# Crystals of space group P3m1: formation energy, band gap and effective electron mass

This brief covers 6 crystals of space group P3m1. For each, it gives formation energy, band gap and effective electron mass. The values come from PBE calculations run in CP2K 2026.2.

| crystal | formation energy (eV/atom) | band gap (eV) | electron mass (mₑ) |
|---|---|---|---|
| Cs2KScV2O8 | -2.55 | 3.0 | 1.26 |
| LaLu2AlO6 | -3.03 | 2.8 | 0.48 |
| Pb3SeS2 | -0.39 | 0.9 | 0.42 |
| AlGa2P3 | -0.53 | 1.7 | 0.39 |
| SiSnC2 | 0.50 | 1.3 | 0.34 |
| Pb6TeSe5 | -0.46 | 0.8 | 0.22 |

The trend is positive. A larger band gap usually comes with a larger effective electron mass. AlGa2P3 and Pb3SeS2 form an exception. AlGa2P3 has a larger band gap (1.7 eV against 0.9 eV). Its effective electron mass is smaller all the same (0.39 mₑ against 0.42 mₑ).